The table below gives the minimum direct gap and volume per atom of 15 crystals of space group R3m, calculated with r2SCAN in VASP 6.6.1. The mean atomic mass comes from the formula of each crystal rather than from the calculations.

```
crystal	minimum direct gap (eV)	mean atomic mass (u)	volume per atom (Å³)
Cs4ZnAsP	1.38	100.42	44.6
Cd3PbS4	1.84	84.08	27.6
Be2Cd3Te5	1.54	99.33	30.1
Sc4ZnAs4S	1.56	57.70	26.7
CdZnS2	1.81	60.48	22.4
MgHgSe2	0.64	95.71	27.9
SrCaNF	2.22	40.18	17.1
BeCd3SeS3	1.97	65.17	23.0
Sc4Al3N7	1.79	25.63	10.1
Cs2ZrI3Br3	2.35	108.61	42.0
CsScPBr	2.12	72.19	29.9
Ga2In2As3P	0.38	78.10	24.9
Al2Ga2InAs5	0.72	68.28	23.9
KSe3Br	1.36	71.18	35.3
MgPbTeSe	1.43	109.52	27.7
```

Across these entries, the minimum direct gap and the mean atomic mass vary without an evident pattern between them.